The following table holds calculated electron affinity and minimum direct gap for 11 films with (100) faces. GPAW was used with PBE for all of them. The atomic positions and cells had already been relaxed with PBEsol.

| crystal | crystal structure | film | electron affinity (eV) | minimum direct gap (eV) |
|---|---|---|---|---|
| CsScF4(100) | I-4m2 | 8.1 Å | 1.66 | 6.4 |
| HfO2(100) | P4_2/nmc | 16.0 Å | 1.78 | 3.7 |
| Zr4HfO10(100) | I4/m | 8.0 Å | 3.36 | 0.7 |
| BAsO4(100) | I-4 | 4.5 Å | 3.60 | 2.9 |
| AlGa2P3(100) | Imm2 | 3.9 Å | 3.60 | 2.3 |
| GaInP2(100) | Pmn2_1 | 8.0 Å | 3.71 | 1.9 |
| LiSnSb(100) | Cmc2_1 | 8.5 Å | 3.73 | 0.7 |
| Ga2InAs2P(100) | I-4m2 | 8.1 Å | 3.99 | 1.1 |
| Te8Se(100) | C2 | 7.4 Å | 4.02 | 0.9 |
| TeSe(100) | C2 | 22.3 Å | 4.67 | 0.5 |
| PbO2(100) | Pbcn | 5.1 Å | 6.72 | 0.5 |

As a rule, a larger minimum direct gap goes with a smaller electron affinity in this table. Compare GaInP2(100) with Zr4HfO10(100). GaInP2(100) has a minimum direct gap of 1.9 eV, Zr4HfO10(100) one of 0.7 eV. Still, GaInP2(100) has a larger electron affinity, with 3.71 eV against 3.36 eV.